Minimum direct gap, effective hole mass and effective electron mass for a set of crystals that contain barium

We calculate the minimum direct gap, effective hole mass and effective electron mass of 11 crystals that contain barium. We use GLLB-SC and run the calculations in GPAW. The table below shows the results. Before these calculations we relax all structures with r2SCAN.

| crystal | structure | minimum direct gap (eV) | hole mass (mₑ) | electron mass (mₑ) |
|---|---|---|---|---|
| Ba3MgNb2O9 | P-3m1 | 5.392 | 1.396 | 0.9 |
| BaSrSn | half-Heusler | 1.030 | 0.653 | 0.9 |
| BaO2 | I4/mmm | 5.508 | 3.771 | 0.6 |
| BaTiSO2 | P4/mmm | 1.931 | 0.638 | 0.5 |
| Ba3SeS2 | P-3m1 | 4.418 | 0.683 | 0.5 |
| BaAsH | R3m | 2.238 | 0.356 | 0.5 |
| BaSbH | R3m | 1.806 | 0.290 | 0.4 |
| BaCaMg4P4 | P2/m | 2.655 | 0.427 | 0.4 |
| Ba2CdSe2F2 | P-4m2 | 3.530 | 0.984 | 0.4 |
| BaSrZnP2 | Cmc2_1 | 1.667 | 0.404 | 0.4 |
| BaSrCd4As4 | P-3m1 | 0.722 | 0.120 | 0.1 |

As a rule, a larger effective hole mass comes with a larger minimum direct gap. The rule is a tendency, not a law. BaAsH has an effective hole mass of 0.356 mₑ and a minimum direct gap of 2.238 eV. BaSrSn has a larger effective hole mass, 0.653 mₑ. Its minimum direct gap, 1.030 eV, is nonetheless smaller. This pair goes against the trend. The minimum direct gap of BaO2 is 5.508 eV. This is the largest value here. The smallest value belongs to BaSrCd4As4, at 0.722 eV.